Using vdW-DF-C09 in SIESTA 5.4.2, we calculated the densities of 12 crystals that contain aluminium, and the results are collected in the table below. The mean atomic mass needs no calculation of this kind, as it follows from the formula alone.

```
crystal        structure  density (g/cm³)  mean atomic mass (u)
AlBPN              P-6m2            2.435                 20.69
Al4BP5                Cm            2.414                 27.36
YAl3N4                Cm            3.804                 28.23
CaAl2Si2           P-3m1            2.395                 30.04
Al3Ga3P2N4            Cm            4.107                 34.01
Al2Cu             I4/mmm            4.487                 39.17
HfAlGaMoO8            Cm            5.558                 41.59
InAlN2             P-4m2            5.427                 42.45
Al8CoCuRh2Ru4       Cmmm            7.477                 59.28
Al3In3Co2Ag2          Pm            7.132                 75.90
Nb3AlCuMo3          Pmm2            8.701                 82.14
AlAuTeSe            Pmm2            7.366                107.63
```

Nb3AlCuMo3 has the highest density in the table, 8.701 g/cm³, and CaAl2Si2 the lowest density, 2.395 g/cm³. Where the density is higher, the mean atomic mass is usually higher as well. The trend is not without exceptions. The density of AlBPN is higher than that of CaAl2Si2, 2.435 g/cm³ compared with 2.395 g/cm³, but the mean atomic mass of AlBPN is lower: 20.69 u against 30.04 u. A useful relation underlies all of this: density equals the mean atomic mass divided by the volume per atom. In practical units, u over Å³ times 1.6605 gives g/cm³.